Computed electron affinity and band gap of selected sheets that contain tungsten

The electron affinity and band gap of 8 sheets that contain tungsten are given in the table below. None of these values is measured: each was calculated with r2SCAN+rVV10 in VASP.

| crystal | form | electron affinity (eV) | band gap (eV) |
|---|---|---|---|
| WS2 | 4 layers | 4.066 | 1.304 |
| Ag2WSe4 | single layer | 3.986 | 1.316 |
| WMoTe3Se | 2 layers | 3.983 | 1.181 |
| WMoSe4 | single layer | 3.870 | 1.594 |
| WMoTe4 | single layer | 3.812 | 1.171 |
| WTe2 | turned 180°, Te over a hollow | 3.736 | 1.154 |
| W2Te3S | single layer | 3.731 | 1.216 |
| WSe2 | 2 layers | 3.715 | 1.552 |

No clear trend links the band gap to the electron affinity in this set of results. WMoSe4 comes out with the largest band gap in the table, 1.594 eV, whilst WTe2 has the smallest band gap, 1.154 eV.